Using MACE-MPA-0 as implemented in MACE 0.3.16, the elastic constant C13, mean nearest-neighbour distance and transverse speed of sound were calculated for 9 crystals that contain lanthanum. The results are shown below. Whether all of these crystals can be made is not something such calculations reveal. Some have only been studied on paper.

| crystal | structure | C13 (GPa) | mean nearest-neighbour distance (Å) | transverse speed of sound (km/s) |
|---|---|---|---|---|
| KLaTi2O6 | P4/mmm | 122.2 | 2.116 | 4.4 |
| LaB5P | P4mm | 88.2 | 1.879 | 3.9 |
| LaMg2SbO6 | R-3 | 70.3 | 2.069 | 3.8 |
| NaLaZr2O6 | P4/mmm | 105.8 | 2.239 | 3.7 |
| LaAlGa2O6 | R3 | 92.7 | 1.994 | 3.3 |
| LaSc2TiO6 | R3 | 93.0 | 2.094 | 3.2 |
| La2ScInO6 | R3 | 56.7 | 2.176 | 3.0 |
| La2GaCu | P4/mmm | 41.7 | 3.193 | 1.8 |
| Cs2NaLaCl6 | P4/mmm | 7.0 | 3.006 | 1.7 |

Crystals with a larger mean nearest-neighbour distance mostly have a lower transverse speed of sound. Not every pair follows this. Although KLaTi2O6 has a larger mean nearest-neighbour distance than LaAlGa2O6 (2.116 Å against 1.994 Å), its transverse speed of sound is higher (4.4 km/s against 3.3 km/s). Comparing NaLaZr2O6 with LaSc2TiO6 gives a further exception. With a mean nearest-neighbour distance of 2.239 Å, NaLaZr2O6 lies above LaSc2TiO6 at 2.094 Å, so NaLaZr2O6 has the larger mean nearest-neighbour distance. Even so, its transverse speed of sound of 3.7 km/s is higher than the 3.2 km/s found for LaSc2TiO6. Compare KLaTi2O6 with LaSc2TiO6. Their mean nearest-neighbour distances are almost equal, 2.116 Å and 2.094 Å, while their transverse speeds of sound differ clearly: 4.4 km/s against 3.2 km/s.